**Films with (010) faces: band gap and ionisation energy**

Here we collect 10 films with (010) faces together with their band gap and ionisation energy. Every value was calculated with HSE06, using VASP 6.6.1. The crystal structures used here had been relaxed beforehand with LDA.

| crystal | crystal structure | film | band gap (eV) | ionisation energy (eV) |
|---|---|---|---|---|
| KNO3(010) | Pnma | 5.3 Å | 5.5 | 7.42 |
| In3As2P(010) | Imm2 | 19.0 Å | 1.4 | 5.28 |
| ScInCu2O4(010) | C2/m | 4.8 Å | 1.8 | 4.91 |
| BaZn2As2(010) | Pnma | 8.4 Å | 1.5 | 4.01 |
| NbAlO4(010) | Cmmm | 9.7 Å | 2.9 | 8.12 |
| Sb4Te3S3(010) | C2/m | 8.1 Å | 1.3 | 5.21 |
| AlIn2As2P(010) | Cm | 8.3 Å | 1.9 | 5.62 |
| BiSeI(010) | Pnma | 6.3 Å | 1.8 | 5.89 |
| Ge5Te4S(010) | Cm | 8.1 Å | 1.0 | 4.85 |
| TiO2(010) | Pnma | 7.4 Å | 5.0 | 8.78 |

As a rule of thumb, a higher ionisation energy goes with a larger band gap in this table, with some exceptions. In3As2P(010) and ScInCu2O4(010) go against the tendency. Although the ionisation energy of In3As2P(010) is higher (5.28 eV versus 4.91 eV), its band gap is smaller than that of ScInCu2O4(010) (1.4 eV versus 1.8 eV). Of the crystals in the table, 4 contain oxygen. Their mean band gap is 3.8 eV, while that of the others is 1.5 eV.